Point defects in crystals that contain tellurium: density of states near the Fermi level, distance to the site's neighbours and change in volume per atom

For 10 point defects in crystals that contain tellurium we calculated the density of states near the Fermi level, distance to the site's neighbours and change in volume per atom with PBEsol in VASP, and the table collects those values.

| crystal | crystal structure | defect | DOS within 0.4 eV of the Fermi level (states/eV per atom) | mean distance to neighbours (Å) | change in volume (%) |
|---|---|---|---|---|---|
| CuBiTeO | P4/nmm | Zn-doped, cell of 32 atoms | 0.1 | 2.79 | 1.335 |
| CdSiTeC | R3m | Al-doped, cell of 28 atoms | 0.2 | 2.00 | -2.205 |
| InAuTe2 | R3m | Br-doped, cell of 28 atoms | 0.2 | 3.10 | 1.896 |
| InCuTeS | R3m | Ni-doped, cell of 28 atoms | 0.3 | 2.36 | -0.709 |
| AlCuTe2 | R-3m | Zn-doped, cell of 28 atoms | 0.4 | 2.83 | 1.153 |
| GaInTe2 | R-3m | Sn-doped, cell of 28 atoms | 0.4 | 3.06 | 1.747 |
| NbSbTe4 | P2/m | Mo-doped, cell of 24 atoms | 0.5 | 2.73 | -1.171 |
| SbTe2 | CdI2 type | Pb-doped, cell of 27 atoms | 0.6 | 3.15 | 0.622 |
| ScTe | P6_3/mmc | 6.25% Cl | 0.7 | 3.02 | -0.602 |
| LuTe | NiAs type | 5.56% I | 0.7 | 3.02 | -0.142 |

There's a tendency here. Where the distance to the site's neighbours is larger, the change in volume per atom is usually larger as well. If you compare ScTe with 6.25% Cl with Zn-doped CuBiTeO, it goes against the trend. ScTe with 6.25% Cl has the larger distance to the site's neighbours (3.02 Å against 2.79 Å), and still its change in volume per atom (-0.602 %) is smaller than that of Zn-doped CuBiTeO (1.335 %).

Going by the trend, Pb-doped SbTe2 has the larger distance to the site's neighbours, 3.15 Å against 3.06 Å for Sn-doped GaInTe2, so one would expect the usual ordering in change in volume per atom. It does not hold here either, since 0.622 % for Pb-doped SbTe2 is smaller than 1.747 % for Sn-doped GaInTe2. For Sn-doped GaInTe2 and LuTe with 5.56% I the distance to the site's neighbours hardly differs (3.06 Å and 3.02 Å), while the change in volume per atom clearly does (1.747 % and -0.142 %). Among these crystals, Br-doped InAuTe2 has the largest change in volume per atom, 1.896 %, while Al-doped CdSiTeC has the smallest, -2.205 %.